Calculated maximum gap near the Fermi level, change in volume per atom and distance to the site's neighbours of point defects in crystals that contain sulfur

The table below lists maximum gap near the Fermi level, change in volume per atom and distance to the site's neighbours for 18 point defects in crystals that contain sulfur. All values were calculated at the PBE+D3(BJ) level with VASP.

| crystal | crystal structure | defect | max. gap near the Fermi level (eV) | change in volume (%) | mean distance to neighbours (Å) |
|---|---|---|---|---|---|
| PtSnS4 | P3m1 | 6.25% N | 0.597 | -4.814 | 2.1525 |
| Sb2TeSeS | R3m | Cl-doped, −1.5% biaxial strain in the (0001) plane, cell of 35 atoms | 0.358 | 1.048 | 3.0131 |
| SeS | P2 | 16.7% Sb | 0.361 | -1.333 | 2.6077 |
| WMoS4 | P-3m1 | V-doped, cell of 48 atoms | 0.561 | -0.617 | 2.3431 |
| HfSnS4 | P-3m1 | Se-doped, cell of 24 atoms | 0.809 | 0.809 | 2.6704 |
| ZrSnS4 | P3m1 | 6.25% Sb | 0.322 | 0.835 | 2.9954 |
| Pd3P2S8 | P-3m1 | 11.1% In | 0.954 | 0.927 | 2.7641 |
| MoSeS | P-3m1 | Cl-doped, cell of 24 atoms | 0.461 | -0.176 | 2.4896 |
| HfS2 | CdI2 type | I-doped, −3% biaxial strain in the (0001) plane, cell of 27 atoms | 0.612 | 3.062 | 2.8857 |
| W4Se3S5 | Pm | 25% V | 0.626 | -1.359 | 2.3983 |
| SiS2 | Ibam | Sb-doped, cell of 36 atoms | 1.038 | 1.806 | 2.5657 |
| W2Se3S | P3m1 | 8.33% Br | 0.352 | 0.469 | 2.6291 |
| HfSeS | Cm | 11.1% N | 0.658 | -1.719 | 2.0437 |
| W2Mo2Se3S5 | P3m1 | 11.1% Sb | 0.604 | 0.670 | 2.7888 |
| W3MoSe6S2 | P3m1 | 5.56% Sb | 0.332 | 0.624 | 2.7594 |
| BiSb3Te4S2 | Cm | Pb-doped, cell of 30 atoms | 0.327 | 0.607 | 2.9499 |
| ZrPtS4 | P3m1 | 2.78% Cl | 0.471 | -0.019 | 2.6787 |
| W2SeS3 | P3m1 | 12.5% V | 0.676 | -1.069 | 2.3601 |

At the upper end of the distance to the site's neighbours range is Cl-doped Sb2TeSeS with 3.0131 Å. At the lower end is HfSeS with 11.1% N with 2.0437 Å. In general, the distance to the site's neighbours is larger where the change in volume per atom is larger. The relation is a tendency, not a rule. A counterexample is Sb-doped SiS2 against Pb-doped BiSb3Te4S2: its change in volume per atom is larger (1.806 % against 0.607 %), but its distance to the site's neighbours of 2.5657 Å is smaller than the 2.9499 Å of Pb-doped BiSb3Te4S2.